## Computed Debye temperature and maximum zone-centre phonon frequency without LO shift of crystals that contain mercury

Values of Debye temperature and maximum zone-centre phonon frequency without LO shift were calculated for 10 crystals that contain mercury using PET-MAD-S 1.6 in UPET 0.3.1 and are tabulated here.

```
crystal            elastic Debye temperature (K)  max. phonon at Γ, no LO shift (cm⁻¹)
HgPdP4 (Pc)                               262.34                                   443
HgSnPN (P3m1)                             228.46                                   592
ZnCu2Hg (Pmmm)                            223.29                                   192
CdHgSeS (P3m1)                            168.15                                   243
Hg6Se5S (P3m1)                            148.69                                   239
HgCdTe2 (P3m1)                            146.68                                   142
HgS (zinc blende)                         142.54                                   147
MgCdHgTe3 (P3m1)                          133.72                                   262
Hg3Te2Se (Imm2)                           127.89                                   160
LaTlHg2 (Heusler)                         101.47                                   102
```

Crystals with a higher Debye temperature tend to have a higher maximum zone-centre phonon frequency without LO shift as well, though not without exception. One exception is ZnCu2Hg compared with MgCdHgTe3. Its Debye temperature of 223.29 K exceeds the 133.72 K of MgCdHgTe3, while its maximum zone-centre phonon frequency without LO shift of 192 cm⁻¹ is lower than the 262 cm⁻¹ of MgCdHgTe3. HgSnPN shows the highest maximum zone-centre phonon frequency without LO shift in the table (592 cm⁻¹). The lowest maximum zone-centre phonon frequency without LO shift belongs to LaTlHg2 (102 cm⁻¹).